We have now calculated the mean nearest-neighbour distance and surface energy for 14 films with (11-20) faces, using CHGNet 0.3.0 in the chgnet package, and the results are collected in the table.

```json
[
  {"crystal": "SrPbTe2(11-20)", "crystal structure": "R-3m", "film": "7.1 Å", "mean nearest-neighbour distance (Å)": 3.197, "surface energy (J/m²)": 0.303},
  {"crystal": "Sc4CdPb(11-20)", "crystal structure": "P-6m2", "film": "7.5 Å", "mean nearest-neighbour distance (Å)": 3.002, "surface energy (J/m²)": 0.615},
  {"crystal": "NiPt(11-20)", "crystal structure": "R-3m", "film": "8.0 Å", "mean nearest-neighbour distance (Å)": 2.552, "surface energy (J/m²)": 1.455},
  {"crystal": "NiRu(11-20)", "crystal structure": "R-3m", "film": "9.1 Å", "mean nearest-neighbour distance (Å)": 2.495, "surface energy (J/m²)": 1.825},
  {"crystal": "RbLaO2(11-20)", "crystal structure": "R-3m", "film": "5.6 Å", "mean nearest-neighbour distance (Å)": 2.488, "surface energy (J/m²)": 0.638},
  {"crystal": "LiScS2(11-20)", "crystal structure": "P-6m2", "film": "4.3 Å", "mean nearest-neighbour distance (Å)": 2.469, "surface energy (J/m²)": 0.318},
  {"crystal": "CoNiPt(11-20)", "crystal structure": "P3m1", "film": "6.5 Å", "mean nearest-neighbour distance (Å)": 2.451, "surface energy (J/m²)": 1.466},
  {"crystal": "Sc2SeC(11-20)", "crystal structure": "R-3m", "film": "3.5 Å", "mean nearest-neighbour distance (Å)": 2.314, "surface energy (J/m²)": 1.134},
  {"crystal": "Al2In2P3N(11-20)", "crystal structure": "P3m1", "film": "9.6 Å", "mean nearest-neighbour distance (Å)": 2.289, "surface energy (J/m²)": 0.363},
  {"crystal": "Ti2SnC(11-20)", "crystal structure": "P6_3/mmc", "film": "4.8 Å", "mean nearest-neighbour distance (Å)": 2.251, "surface energy (J/m²)": 1.508},
  {"crystal": "AlIn3N4(11-20)", "crystal structure": "P3m1", "film": "6.9 Å", "mean nearest-neighbour distance (Å)": 2.027, "surface energy (J/m²)": 0.709},
  {"crystal": "Si3C(11-20)", "crystal structure": "P3m1", "film": "5.1 Å", "mean nearest-neighbour distance (Å)": 1.978, "surface energy (J/m²)": 0.841},
  {"crystal": "AlGaIn2N4(11-20)", "crystal structure": "P3m1", "film": "8.4 Å", "mean nearest-neighbour distance (Å)": 1.951, "surface energy (J/m²)": 0.725},
  {"crystal": "InCuO2(11-20)", "crystal structure": "R-3m", "film": "6.7 Å", "mean nearest-neighbour distance (Å)": 1.903, "surface energy (J/m²)": 0.499}
]
```

As far as this table goes, the surface energy and the mean nearest-neighbour distance look unrelated. The mean nearest-neighbour distance ranges from 1.903 Å for InCuO2(11-20) up to 3.197 Å for SrPbTe2(11-20).